**Table of maximum atomic spin moment and gap between filled and empty levels for point defects in crystals that contain tantalum**

Calculations with HSE06 in VASP 6.6.1 gave the maximum atomic spin moment and gap between filled and empty levels listed here for 18 point defects in crystals that contain tantalum. The geometries used here came from an earlier relaxation with PBEsol.

| crystal | crystal structure | defect | max. spin moment of an atom (μB) | gap between filled and empty levels (eV) |
|---|---|---|---|---|
| Ta2O5 | Pmmn | 25% Hf | 0.29 | 0.0 |
| ScTaO4 | Pc | Ta vacancy, cell of 23 atoms | 0.82 | 2.2 |
| La2TaNbO8 | C2 | As-doped, cell of 24 atoms | 0.37 | 1.6 |
| Li16TaNbP8O | R3 | Li vacancy (site 3 of 8), cell of 26 atoms | 0.12 | 0.0 |
| TaNbO5 | Pmm2 | 10% N | 0.65 | 0.0 |
| Ba4Ta2O9 | P6_3/m | Ba vacancy (site 3 of 3), cell of 29 atoms | 0.27 | 0.8 |
| Y2TaNbO8 | C2 | Ba-doped, cell of 24 atoms | 0.31 | 0.3 |
| LiTaO3 | R3c | Zr-doped, cell of 40 atoms | 0.16 | 0.0 |
| Rb2KTaO8 | I-42m | Rb vacancy, cell of 23 atoms | 0.13 | 0.0 |
| Li2TaNbO6 | R3 | Li vacancy (site 2 of 2), cell of 39 atoms | 0.16 | 0.0 |
| TaVO5 | Pnma | Sn-doped, cell of 28 atoms | 0.23 | 0.0 |
| YScTa2O8 | P2 | Mo-doped, cell of 24 atoms | 0.84 | 2.0 |
| Ba2TaBiO6 | R-3 | Ag-doped, cell of 30 atoms | 0.08 | 0.0 |
| Li3TaO4 | C2/c | P-doped, cell of 32 atoms | 0.35 | 1.3 |
| Ta2NiO6 | P4_2/mnm | Fe-doped, cell of 36 atoms | 3.68 | 1.9 |
| LuScTa2O8 | P2 | Ir-doped, cell of 24 atoms | 1.19 | 1.4 |
| GdTaO4 | C2/c | S-doped, cell of 24 atoms | 6.84 | 4.7 |
| YTaO4 | P2_1 | N-doped, cell of 24 atoms | 0.52 | 2.5 |

A larger gap between filled and empty levels tended to go with a larger maximum atomic spin moment. This did not hold for the Ba vacancy in Ba4Ta2O9 and TaNbO5 with 10% N. The Ba vacancy in Ba4Ta2O9 had a larger gap between filled and empty levels (0.8 eV, against 0.0 eV for TaNbO5 with 10% N), and yet its maximum atomic spin moment was smaller: 0.27 μB against 0.65 μB.